### Computed formation energy, net spin moment per atom and degree of spin polarisation near the Fermi level of crystals of space group I4/mmm

Below you will find formation energy, net spin moment per atom and degree of spin polarisation near the Fermi level of 10 crystals of space group I4/mmm. The numbers come from PBE calculations run in Quantum ESPRESSO.

```
crystal   formation energy (eV/atom)  net moment per atom (μB)  degree of spin polarisation (%)
InCo2Ni                        0.166                       0.8                            73.99
Ni2Cu                          0.033                       0.3                            72.21
Ni3Cu                          0.032                       0.4                            70.48
Co3Pd2                         0.028                       1.2                            69.87
Ni3Pt2                        -0.013                       0.5                            65.31
AlCo2Cu2                      -0.044                       0.3                            65.59
Co2NiPt                       -0.064                       1.2                            72.34
CaMnSb2                       -0.407                       0.9                             3.76
Fe2NiO3                       -0.713                       1.4                            43.69
Nb2CrN3                       -0.825                       0.5                            27.57
```

In most cases a higher degree of spin polarisation near the Fermi level goes along with a higher formation energy. Co2NiPt goes against this: its degree of spin polarisation near the Fermi level is higher than that of Co3Pd2 (72.34 % against 69.87 %), yet its formation energy is lower (-0.064 eV/atom against 0.028 eV/atom). The formation energy is highest for InCo2Ni, at 0.166 eV/atom, and lowest for Nb2CrN3, at -0.825 eV/atom. If we split the table, the 4 crystals that contain cobalt come to 0.022 eV/atom on average for formation energy, and the remaining ones to -0.316 eV/atom.